Surface energy and mean nearest-neighbour distance for films that contain niobium

For a first look at films that contain niobium, the table shows the surface energy and mean nearest-neighbour distance of 10 of them, as calculated with MACE-MPA-0 in MACE 0.3.16.

```
crystal            crystal structure    film  surface energy (J/m²)  mean nearest-neighbour distance (Å)
Ti2NbN3(010)                    Immm   8.6 Å                    1.2                                 2.07
TiTaNbC3(010)                   Imm2   8.9 Å                    1.9                                 2.14
YNbO4(100)                      P2_1  15.6 Å                    0.8                                 2.02
NbV(100)                        Cmmm   4.8 Å                    2.2                                 2.59
Ta2NbN3(010)                    Amm2   4.4 Å                    2.6                                 2.10
Ta2NbC3(001)                    Cmcm   8.9 Å                    1.8                                 2.16
HfTiNbN3(010)                   Imm2   8.7 Å                    1.2                                 2.13
Y2ScNbO7(010)                     Cm   9.6 Å                    1.2                                 1.98
TaNbAl2Fe4(11-20)               R-3m   8.4 Å                    2.2                                 2.51
Na2TaNbO6(11-20)                 R-3  11.0 Å                    0.9                                 1.98
```

As a general tendency, the surface energy is higher where the mean nearest-neighbour distance is larger. Ta2NbC3(001) and Ta2NbN3(010) go against this. With 2.16 Å, Ta2NbC3(001) has the larger mean nearest-neighbour distance (for Ta2NbN3(010) it is 2.10 Å), but the surface energy of Ta2NbC3(001), 1.8 J/m², is lower than that of Ta2NbN3(010), 2.6 J/m².